**Computed band gap and mean nearest-neighbour distance across single layers**

Collected here are the band gap and mean nearest-neighbour distance of 8 single layers, as obtained from r2SCAN calculations in GPAW.

\begin{tabular}{lrr}
\hline
crystal & band gap (eV) & mean nearest-neighbour distance (Å) \\
\hline
ReMo3S8 & 0.0 & 2.391 \\
InBiPI & 0.0 & 2.889 \\
NbMoTe4 & 0.0 & 2.768 \\
FeS & 0.0 & 2.158 \\
ScAsTeSe2 & 1.4 & 2.725 \\
ScSbTeSe2 & 1.4 & 2.808 \\
ScBiTeSe2 & 1.8 & 2.840 \\
Ga3Te2Se & 1.9 & 2.508 \\
\hline
\end{tabular}

At one end of the range lies InBiPI, with a mean nearest-neighbour distance of 2.889 Å. At the other lies FeS, with 2.158 Å. Within this set, the mean nearest-neighbour distance and the band gap do not follow each other in any clear way.